For 10 crystals of two elements, we calculated the elastic constant C11 and bulk modulus with PBE+D3, using GPAW 26.7.0. The results are collected in the table below.

| crystal | structure | C11 (GPa) | bulk modulus (GPa) |
|---|---|---|---|
| MgO | rock salt | 302.19 | 159.85 |
| Mg2Ge | antifluorite | 111.36 | 52.59 |
| AlSb | wurtzite | 96.00 | 53.18 |
| ZnTe | wurtzite | 81.95 | 48.92 |
| Mg2Sn | antifluorite | 69.84 | 42.72 |
| CdSe | zinc blende | 61.01 | 50.75 |
| CdTe | wurtzite | 57.50 | 39.84 |
| HgSe | zinc blende | 55.70 | 48.30 |
| LiHg | CsCl type | 44.03 | 32.39 |
| BaHg | CsCl type | 40.49 | 25.53 |

Crystals with a higher elastic constant C11 mostly show a higher bulk modulus too, although not every pair need follow this. The trend does not hold for Mg2Ge and AlSb. Although the elastic constant C11 of Mg2Ge is higher (111.36 GPa versus 96.00 GPa), its bulk modulus (52.59 GPa) is lower than that of AlSb (53.18 GPa). Looking at the bulk modulus, the largest value belongs to MgO (159.85 GPa) and the smallest to BaHg (25.53 GPa).